### Crystals of space group Pm: densities of states near the Fermi level

I calculated the densities of states near the Fermi level of 14 crystals of space group Pm with r2SCAN. The program used was VASP. The results are collected in the table. The atomic positions and cells were relaxed with PBE beforehand. Unlike the other values, the mean atomic mass is not a result of the calculations. It is taken from the formula.

| crystal | DOS within 0.2 eV of the Fermi level (states/eV per atom) | mean atomic mass (u) |
|---|---|---|
| AlGa3Bi2As2 | 0.06 | 100.5 |
| SiC | 0.17 | 20.0 |
| Pt3IrSi3Ge | 0.24 | 116.8 |
| Pt3IrSi2Ge2 | 0.26 | 122.4 |
| Zr2NiPtSi4 | 0.26 | 68.6 |
| Ni2PtIrSi4 | 0.27 | 77.1 |
| CoPd3Si4 | 0.27 | 61.3 |
| TaNb3N4 | 0.27 | 64.5 |
| InAuH2O4 | 0.28 | 47.2 |
| Al2Cu3Ag3 | 0.31 | 71.0 |
| CoNiSiGe | 0.33 | 54.6 |
| Ni3PtSi2Pb2 | 0.35 | 105.2 |
| TiSbTe2Se2 | 0.36 | 97.1 |
| HfCo2PdSi4 | 0.41 | 64.4 |

I could not find a clear trend between the mean atomic mass and the density of states near the Fermi level in this table. The density of states near the Fermi level ranges from 0.06 states/eV per atom for AlGa3Bi2As2 to 0.41 states/eV per atom for HfCo2PdSi4.

We should keep one limit in mind. These calculations cannot tell whether each crystal can actually be made. Some are only known on paper.